## The volume per atom and density of crystals of space group Pm that contain arsenic

We computed the volume per atom and density of 7 crystals of space group Pm that contain arsenic at the MACE-MPA-0+D3(BJ) level in MACE, and the table gathers the values.

\begin{tabular}{lrr}
\hline
crystal & volume per atom (Å³) & density (g/cm³) \\
\hline
GaIn5As5P & 27.2 & 5.3 \\
Al2GaBAs4 & 20.6 & 4.4 \\
Ga2In2Sb3As & 30.2 & 5.6 \\
AlGaAsP & 21.5 & 3.9 \\
Ga2In2SbAs3 & 27.2 & 5.5 \\
Al3InAs4 & 24.1 & 4.3 \\
Al2Ga2AsP3 & 20.8 & 3.6 \\
\hline
\end{tabular}

Crystals with a larger volume per atom tend to have a higher density as well, though not necessarily without exceptions. One departure concerns AlGaAsP and Al2GaBAs4. With 21.5 Å³, AlGaAsP has a larger volume per atom than Al2GaBAs4 with 20.6 Å³, but its density is lower: 3.9 g/cm³ compared with 4.4 g/cm³. Density is the mean atomic mass divided by the volume per atom. With the mass in u and the volume in Å³, multiplying by 1.6605 gives the density in g/cm³. Looking at the volume per atom, the largest value belongs to Ga2In2Sb3As (30.2 Å³) and the smallest to Al2GaBAs4 (20.6 Å³).